## Lattice parameter a and density in crystals of space group C2/m that contain oxygen, calculated values

For 7 crystals of space group C2/m that contain oxygen, the table gives the lattice parameter a and density as calculated with RPBE using SIESTA 5.4.2. The mean atomic mass is derived from the formula alone.

| crystal | mean atomic mass (u) | a (Å) | density (g/cm³) |
|---|---|---|---|
| ScAlO3 | 23.99 | 12.820 | 3.4 |
| AlGaO3 | 28.94 | 12.361 | 4.5 |
| LiCo2CuO4 | 31.54 | 11.716 | 5.1 |
| HfTiO4 | 48.39 | 11.004 | 6.1 |
| Ba2LaNbO6 | 60.25 | 10.701 | 5.9 |
| Mg3ZnO4 | 25.29 | 10.617 | 4.1 |
| Li2CO3 | 12.31 | 8.691 | 2.1 |

In this table, the density and the lattice parameter a show no clear relation. Of the crystals listed, ScAlO3 has the largest lattice parameter a, at 12.820 Å, and Li2CO3 the smallest, at 8.691 Å.